## Volume per atom, transverse speed of sound and bulk modulus of crystals that contain beryllium

Listed below are 10 crystals that contain beryllium together with their volume per atom, transverse speed of sound and bulk modulus, each obtained from a PBEsol calculation in VASP.

```
crystal             volume per atom (Å³)  transverse speed of sound (km/s)  bulk modulus (GPa)
BeCd2Te3 (P3m1)                    30.07                               1.7                45.0
BeCd3Se2S2 (Cmm2)                  23.24                               2.1                63.0
BeSnSb2 (I-42d)                    27.65                               2.3                51.8
BaBe2As2 (I4/mmm)                  19.15                               2.8                64.1
BeTe (zinc blende)                 22.09                               2.8                60.3
BeSe (wurtzite)                    16.94                               3.5                79.2
Be2AlRh3 (P-3m1)                   11.41                               3.7               220.5
Be4Se3S (P-43m)                    16.21                               3.8                83.3
Be2GeSnP4 (I-4)                    18.38                               3.9                83.3
Ti4Be3Ru (Im-3m)                   13.01                               4.1               154.0
```

The volume per atom and the bulk modulus broadly move in opposite directions: entries whose volume per atom is larger mostly have a bulk modulus that is lower. One departure from the trend involves BeCd3Se2S2 and BeTe. The volume per atom is 23.24 Å³ for BeCd3Se2S2 and 22.09 Å³ for BeTe, whereas the bulk modulus is 63.0 GPa and 60.3 GPa respectively, so the bulk modulus of BeCd3Se2S2 is higher despite its larger volume per atom. At 220.5 GPa, the bulk modulus of Be2AlRh3 exceeds that of every other entry, and at 45.0 GPa, the bulk modulus of BeCd2Te3 is below all the rest.